For 8 point defects in crystals that contain strontium, we calculated the outward shift of the neighbours, defect formation energy and maximum shift of a host atom with r2SCAN in the unnamed plane-wave code, and the results are collected below.

```
crystal     crystal structure                                                       defect  mean outward shift of neighbours (Å)  defect formation energy (eV)  max. shift of a host atom (Å)
SrCaF4                 P4/mmm                                 Sr vacancy, cell of 47 atoms                                   0.1                          15.0                           0.12
SrCl2                fluorite                                 Sr vacancy, cell of 23 atoms                                   0.1                          11.1                           0.08
SrTiO3                 I4/mcm                    O vacancy (4-fold site), cell of 39 atoms                                   0.1                           5.7                           0.15
SrCuSb               P6_3/mmc                          Sr-on-Sb antisite, cell of 24 atoms                                   0.2                           5.5                           0.25
SrSe                rock salt                                 Sr vacancy, cell of 31 atoms                                   0.1                           2.8                           0.08
Na2SrCdSb2             Pmc2_1                          Cd-on-Sr antisite, cell of 24 atoms                                   0.0                           2.7                           0.28
SrNi2Ge              P6_3/mmc                          Ni-on-Ge antisite, cell of 32 atoms                                   0.0                           1.7                           0.04
BaSr3                   Fm-3m  Ba-on-Sr antisite (next to 4 Ba and 4 Sr), cell of 32 atoms                                   0.0                           0.0                           0.02
```

Broadly speaking, crystals whose outward shift of the neighbours is larger mostly have a higher defect formation energy too. Comparing the Sr-on-Sb antisite in SrCuSb and the Sr vacancy in SrCaF4 shows an exception. The outward shift of the neighbours is larger for the Sr-on-Sb antisite in SrCuSb (0.2 Å) than for the Sr vacancy in SrCaF4 (0.1 Å). The defect formation energy, however, is lower for the Sr-on-Sb antisite in SrCuSb (5.5 eV) than for the Sr vacancy in SrCaF4 (15.0 eV). In this set, the Ba-on-Sr antisite in BaSr3 has the lowest defect formation energy, at 0.0 eV, and the Sr vacancy in SrCaF4 the highest defect formation energy, at 15.0 eV. For the defect energies, the defects are neutral and the pure elements serve as the source and sink of atoms.